The shear modulus, minimum optical phonon frequency and bulk modulus of selected crystals that contain nickel, as calculated

What follows is a table of shear modulus, minimum optical phonon frequency and bulk modulus for 9 crystals that contain nickel, computed with SevenNet at the SevenNet-l3i5 level. The mean atomic mass listed here follows from the formula and is therefore independent of the calculations.

| crystal | structure | mean atomic mass (u) | shear modulus (GPa) | min. optical phonon at Γ (cm⁻¹) | bulk modulus (GPa) |
|---|---|---|---|---|---|
| NiMo | P2/m | 77 | 45.30 | -29.1 | 238.06 |
| Mg3CdNi2Te6 | Pm | 89 | 11.75 | 26.6 | 37.32 |
| NiPt3Si2Ge2 | Pm | 106 | 30.32 | 37.0 | 155.50 |
| Al8Ni5Cu2Ir | Cmmm | 52 | 31.78 | 43.0 | 156.52 |
| CoNiRu2 | P2/m | 80 | 70.03 | 61.1 | 227.58 |
| HfFeNiSi2 | Cccm | 70 | 59.78 | 68.3 | 191.70 |
| CoNiPt2 | Pmmm | 127 | 91.26 | 80.1 | 220.26 |
| Ti2Ni3PtSi2 | Pm | 65 | 46.48 | 86.1 | 173.74 |
| Fe3CoNi8 | Pmmm | 58 | 84.17 | 101.0 | 196.47 |

A higher shear modulus mostly goes together with a higher minimum optical phonon frequency in this set, with some exceptions. An example that runs the other way is NiMo, whose shear modulus of 45.30 GPa is higher than the 30.32 GPa of NiPt3Si2Ge2, while its minimum optical phonon frequency, -29.1 cm⁻¹, is lower than the 37.0 cm⁻¹ found for NiPt3Si2Ge2. For the 3 crystals that contain cobalt, the mean minimum optical phonon frequency comes to 80.7 cm⁻¹, against 38.6 cm⁻¹ for the other entries.

By convention, imaginary phonon frequencies appear in the tables as negative values, so a negative entry signals that the structure is unstable in this form.